The Young's modulus, net spin moment per atom, elastic constant C11 and longitudinal speed of sound of crystals of space group P4/mmm

Using VASP and PBEsol, we obtained the Young's modulus, net spin moment per atom, elastic constant C11 and longitudinal speed of sound of 6 crystals of space group P4/mmm, listed in the table that follows.

```
crystal   Young's modulus (GPa)  net moment per atom (μB)  C11 (GPa)  longitudinal speed of sound (km/s)
Mn2CoNi                     227                       2.2      263.4                                6.06
NiCu                        190                       0.2      319.4                                5.59
Sc2GaCo                     128                       0.1      163.5                                5.52
FeNiPd2                     229                       1.1      284.1                                5.52
CoNi2Pt3                    292                       0.7      444.1                                4.94
Mn2CoAu                     165                       2.2      224.4                                4.69
```

The Young's modulus ranges from 128 GPa for Sc2GaCo to 292 GPa for CoNi2Pt3. Crystals with a higher Young's modulus tend to have a higher elastic constant C11 as well, though not necessarily without exceptions. The trend does not hold for Mn2CoNi and NiCu. Although the Young's modulus of Mn2CoNi is higher (227 GPa versus 190 GPa), its elastic constant C11 (263.4 GPa) is lower than that of NiCu (319.4 GPa).